# Calculated mean nearest-neighbour distance, formation energy and density of crystals of space group P2/m

Calculated with r2SCAN in the unnamed plane-wave code, the mean nearest-neighbour distance, formation energy and density of 14 crystals of space group P2/m are summarized in the following table.

| crystal | mean nearest-neighbour distance (Å) | formation energy (eV/atom) | density (g/cm³) |
|---|---|---|---|
| ZnSnPb2Te4 | 3.067 | −0.339 | 7.4 |
| Ni2Cu3Au3 | 2.578 | 0.044 | 13.8 |
| ZrHfW2O8 | 2.000 | −2.664 | 8.8 |
| Hf3NbO8 | 2.062 | −3.467 | 8.4 |
| TaNb2N3 | 2.173 | −1.075 | 10.6 |
| Ca3ZnCu2O6 | 2.055 | −2.074 | 4.8 |
| Ni2CuAgSn4 | 2.586 | −0.072 | 8.4 |
| In4Ni7Au | 2.572 | −0.064 | 10.5 |
| TaNb3O8 | 1.993 | −2.769 | 6.9 |
| AlCuSO | 2.030 | −1.316 | 4.4 |
| WMoN | 2.148 | −0.227 | 13.5 |
| Ta2Pd5Ir5 | 2.726 | −0.267 | 17.3 |
| In4Cu7Au | 2.643 | 0.018 | 10.0 |
| In2Ag9Bi | 2.936 | 0.008 | 10.2 |

Ni2Cu3Au3 shows the highest formation energy in the set, 0.044 eV/atom, and Hf3NbO8 the lowest, −3.467 eV/atom. Crystals with a larger mean nearest-neighbour distance tend to have a higher formation energy as well. Exceptions do occur. ZnSnPb2Te4 has a larger mean nearest-neighbour distance than Ni2Cu3Au3 (3.067 Å against 2.578 Å), yet its formation energy is lower (−0.339 eV/atom against 0.044 eV/atom). Similar mean nearest-neighbour distances do not guarantee similar formation energies: TaNb3O8 and AlCuSO have mean nearest-neighbour distances of 1.993 Å and 2.030 Å but formation energies of −2.769 eV/atom and −1.316 eV/atom. A mean formation energy of −2.458 eV/atom is found for the 5 crystals that contain oxygen, and one of −0.219 eV/atom for all others.